The table below lists the electron affinity, minimum direct gap and ionisation energy of 12 sheets that contain hydrogen, calculated with HSE06@PBE in GPAW. All crystal structures had first been relaxed with PBE+D3(BJ), and the calculations were then carried out on those structures.

```
crystal           form  electron affinity (eV)  minimum direct gap (eV)  ionisation energy (eV)
CaHBr         3 layers                   2.061                      5.5                     7.5
CaCdH4O4      2 layers                   1.531                      4.4                     5.9
ZrP2H2O6      2 layers                   1.500                      6.4                     7.9
H3OF      single layer                   1.424                      9.2                    10.6
MgZnH4O4  single layer                   1.153                      4.4                     5.5
SrH4O3    single layer                   1.124                      6.1                     7.2
AlHO2     single layer                   1.118                      5.9                     7.0
HC            4 layers                   0.926                      4.5                     5.4
MgH2O2        2 layers                   0.873                      5.0                     5.9
CaH2O2        3 layers                   0.873                      5.3                     6.2
Mg4H2O5       2 layers                   0.816                      4.2                     5.0
LiPH2O2       2 layers                   0.671                      6.8                     7.4
```

In the table, H3OF has the largest minimum direct gap and Mg4H2O5 the smallest, with values of 9.2 eV and 4.2 eV respectively. On the whole, crystals with a larger minimum direct gap also tend to have a higher ionisation energy, although the trend is not without exceptions. Looking closely, SrH4O3 and CaHBr do not fit the pattern. The minimum direct gap is 6.1 eV for SrH4O3 and 5.5 eV for CaHBr, while the ionisation energy is 7.2 eV for SrH4O3 and 7.5 eV for CaHBr, so the ionisation energy of SrH4O3 is lower. Averaging over the 3 crystals that contain magnesium, we obtain a minimum direct gap of 4.5 eV, whereas the rest of the table gives 6.0 eV.